## Computed density, lattice parameter c and product of resistivity and mean free path for crystals of the NiAs type

We ran r2SCAN calculations in the unnamed code for 8 crystals of the NiAs type. The table shows the resulting density, lattice parameter c and product of resistivity and mean free path.

| crystal | density (g/cm³) | c (Å) | resistivity × mean free path (×10⁻¹⁶ Ω m²) |
|---|---|---|---|
| NbAs | 7.82 | 6.950 | 24.736 |
| ZrAs | 6.58 | 6.582 | 16.559 |
| RhSn | 9.67 | 5.743 | 11.519 |
| PtSn | 12.83 | 5.469 | 10.190 |
| PdSn | 9.29 | 5.553 | 9.508 |
| NbRh | 9.15 | 5.392 | 8.816 |
| PtTe | 12.23 | 5.611 | 8.409 |
| CuPt | 14.24 | 4.733 | 7.684 |

CuPt has the highest density, at 14.24 g/cm³. ZrAs has the lowest density, at 6.58 g/cm³. The product of resistivity and mean free path and the density mostly run against each other: a larger product of resistivity and mean free path usually means a lower density. RhSn and NbRh break the trend. With 11.519 ×10⁻¹⁶ Ω m², the product of resistivity and mean free path of RhSn is larger than the 8.816 ×10⁻¹⁶ Ω m² of NbRh. The density of RhSn is higher, though: 9.67 g/cm³ against 9.15 g/cm³. For the 3 crystals that contain platinum, the density averages 13.10 g/cm³. The remaining crystals average 8.50 g/cm³.